## Calculated formation energy and mean nearest-neighbour distance of crystals of three elements

The table lists the formation energy and mean nearest-neighbour distance of 7 crystals of three elements, calculated with MACE-MPA-0 in MACE 0.3.16.

```
crystal           formation energy (eV/atom)  mean nearest-neighbour distance (Å)
ErTaO4 (I-4m2)                       -3.4215                               2.0254
Ta3Al3C5 (Cm)                        -0.1710                               2.0896
LuYO3 (C2/m)                         -3.7033                               2.2300
Ni2PI (Pmn2_1)                       -0.1811                               2.3364
Si4GeSn3 (Cm)                         0.1338                               2.4913
BaScGa8 (C2/m)                       -0.3362                               2.6916
LuYIn2 (Heusler)                     -0.4522                               3.2408
```

The formation energy ranged from -3.7033 eV/atom for LuYO3 to 0.1338 eV/atom for Si4GeSn3. Within this table, the formation energy could not be predicted from the mean nearest-neighbour distance.